# Table of films that contain molybdenum with their computed density of states near the Fermi level and work function

Each row is one of 17 films that contain molybdenum, and the columns give the density of states near the Fermi level and work function. The numbers are calculated, using LDA as implemented in SIESTA. We took the structures as relaxed with PBE and did not relax them again.

| crystal | crystal structure | film | DOS within 0.2 eV of the Fermi level (states/eV per atom) | work function (eV) |
|---|---|---|---|---|
| WMo3(0001) | R-3m | 3.7 Å | 1.42 | 3.934 |
| Co3Mo(0001) | P6_3/mmc | 8.2 Å | 1.23 | 5.128 |
| TaWMo(010) | Fmm2 | 4.6 Å | 1.15 | 4.474 |
| NbWMo(100) | Fmm2 | 8.0 Å | 1.03 | 3.698 |
| TiMo4(110) | I4/m | 10.0 Å | 0.95 | 3.724 |
| VPt4Mo(100) | C2/m | 16.8 Å | 0.95 | 5.364 |
| Mo2AsP(100) | Pmn2_1 | 8.3 Å | 0.78 | 4.476 |
| Nb3Mo4(001) | C2/m | 21.3 Å | 0.73 | 3.362 |
| TaWMo2(010) | Cmm2 | 11.4 Å | 0.72 | 4.500 |
| TaMoN(100) | P4/nmm | 4.6 Å | 0.70 | 4.028 |
| HfMoN2(11-20) | P-6m2 | 5.9 Å | 0.66 | 3.830 |
| WMoN2(100) | Imm2 | 7.2 Å | 0.65 | 4.492 |
| MoSiGe(100) | Pmn2_1 | 5.1 Å | 0.64 | 4.643 |
| ZrMoN2(11-20) | P-6m2 | 4.5 Å | 0.56 | 3.410 |
| MoP2(100) | C2/m | 7.4 Å | 0.46 | 4.788 |
| MoP(11-20) | WC type | 4.9 Å | 0.43 | 4.856 |
| Al12Mo(001) | Im-3 | 11.4 Å | 0.41 | 3.998 |

Knowing the density of states near the Fermi level of a crystal here doesn't let you guess its work function. There is no clear pattern between them. If you scan the density of states near the Fermi level column, the top value belongs to WMo3(0001) with 1.42 states/eV per atom and the bottom value to Al12Mo(001) with 0.41 states/eV per atom.